The following table summarises the volume per atom, minimum optical phonon frequency and maximum zone-centre phonon frequency without LO shift obtained so far for 6 crystals that contain zinc. Every value comes from a calculation with CHGNet 0.3.0+D3(BJ), run in the chgnet package.

```json
[
  {"crystal": "Zn2SeS", "structure": "P-4m2", "volume per atom (Å³)": 20.974, "min. optical phonon at Γ (cm⁻¹)": 88, "max. phonon at Γ, no LO shift (cm⁻¹)": 266.33},
  {"crystal": "ZnS", "structure": "wurtzite", "volume per atom (Å³)": 19.545, "min. optical phonon at Γ (cm⁻¹)": 85, "max. phonon at Γ, no LO shift (cm⁻¹)": 278.47},
  {"crystal": "ZnCdSeS", "structure": "P3m1", "volume per atom (Å³)": 23.894, "min. optical phonon at Γ (cm⁻¹)": 54, "max. phonon at Γ, no LO shift (cm⁻¹)": 261.70},
  {"crystal": "ZnCdSe2", "structure": "P3m1", "volume per atom (Å³)": 25.464, "min. optical phonon at Γ (cm⁻¹)": 33, "max. phonon at Γ, no LO shift (cm⁻¹)": 190.97},
  {"crystal": "Zn2SeS", "structure": "P3m1", "volume per atom (Å³)": 21.099, "min. optical phonon at Γ (cm⁻¹)": 20, "max. phonon at Γ, no LO shift (cm⁻¹)": 281.10},
  {"crystal": "ZnTe", "structure": "P6_3mc", "volume per atom (Å³)": 28.283, "min. optical phonon at Γ (cm⁻¹)": 15, "max. phonon at Γ, no LO shift (cm⁻¹)": 163.62}
]
```

Among these crystals, ZnTe has the largest volume per atom, at 28.283 Å³, while ZnS has the smallest, at 19.545 Å³. There is a general tendency for the maximum zone-centre phonon frequency without LO shift to be lower where the volume per atom is larger, even if not every crystal follows it. The comparison between Zn2SeS (P3m1) and Zn2SeS (P-4m2) runs the other way. Although the volume per atom of Zn2SeS (P3m1) is larger, at 21.099 Å³ against 20.974 Å³, its maximum zone-centre phonon frequency without LO shift is higher, at 281.10 cm⁻¹ against 266.33 cm⁻¹.